Computed band gap and effective hole mass for crystals that contain silicon

For 9 crystals that contain silicon, the band gap and effective hole mass were computed with LDA in SIESTA, and the results appear in the table. The structures used here had first been relaxed with PBE+D3(BJ). The column of mean atomic masses derived from the formulas, not from the calculations.

| crystal | band gap (eV) | hole mass (mₑ) | mean atomic mass (u) |
|---|---|---|---|
| Si2GePb3Cl18 (R32) | 2.06 | 3.001 | 57.85 |
| SiGe2Pb3Cl18 (R32) | 1.98 | 2.985 | 59.71 |
| ZrHfSi2O8 (Pmm2) | 2.68 | 2.801 | 37.82 |
| SiS2 (Ibam) | 2.36 | 1.443 | 30.74 |
| ZnAl2SiO6 (P-3m1) | 0.61 | 1.366 | 24.34 |
| SiSeS (Pbam) | 1.89 | 1.213 | 46.37 |
| SiSeS (Pban) | 1.82 | 1.174 | 46.37 |
| SiSe2 (Ibam) | 1.50 | 1.155 | 62.01 |
| SiPbN2 (P3m1) | 0.78 | 0.431 | 65.82 |

The largest effective hole mass belonged to Si2GePb3Cl18 (3.001 mₑ), the smallest to SiPbN2 (0.431 mₑ). Broadly, the crystals with the larger band gaps were also those with the larger effective hole masses. Not every pair followed this tendency. ZrHfSi2O8 had the larger band gap (2.68 eV against 2.06 eV for Si2GePb3Cl18), yet its effective hole mass was smaller: 2.801 mₑ against 3.001 mₑ. For the 3 crystals that contain selenium, the average effective hole mass was 1.181 mₑ. The remaining crystals averaged 2.005 mₑ. The band gaps here came from LDA, which usually underestimates them compared with measurement.